**Calculated shear modulus, Poisson's ratio and formation energy of crystals that contain indium**

This memo collects calculated shear modulus, Poisson's ratio and formation energy for 11 crystals that contain indium. The calculations were run with MACE-MPA-0 in MACE.

\begin{tabular}{lrrrr}
\hline
crystal & structure & shear modulus (GPa) & Poisson's ratio & formation energy (eV/atom) \\
\hline
Sc3InN4 & Pm-3m & 142 & 0.2016 & -1.386 \\
Sc8AlInN10 & P-1 & 141 & 0.2131 & -1.627 \\
YSc3In2N6 & Pmmm & 117 & 0.2300 & -1.124 \\
YAl6InO12 & P1 & 69 & 0.3065 & -2.966 \\
AlGa3In4N8 & P3m1 & 62 & 0.2896 & -0.281 \\
Y3InO & Pm-3m & 46 & 0.2309 & -1.498 \\
InPd & CsCl type & 24 & 0.3947 & -0.505 \\
InBP2 & R3m & 22 & 0.3581 & 0.160 \\
Mg2InCuS4 & I-42m & 22 & 0.3333 & -0.949 \\
GaIn3SbAs3 & Amm2 & 20 & 0.3120 & -0.186 \\
In3Cu3Sb2 & Pmm2 & 12 & 0.3834 & 0.088 \\
\hline
\end{tabular}

The formation energy ranges from -2.966 eV/atom for YAl6InO12 to 0.160 eV/atom for InBP2. The formation energy and the shear modulus mostly move in opposite directions. A crystal with a higher formation energy usually has a lower shear modulus. Comparing Sc3InN4 with YAl6InO12 shows an exception. The formation energy of Sc3InN4 is higher (-1.386 eV/atom against -2.966 eV/atom), while its shear modulus is higher (142 GPa against 69 GPa). Taking the 3 crystals that contain yttrium as one group, their mean formation energy is -1.863 eV/atom. The remaining crystals have a mean of -0.586 eV/atom.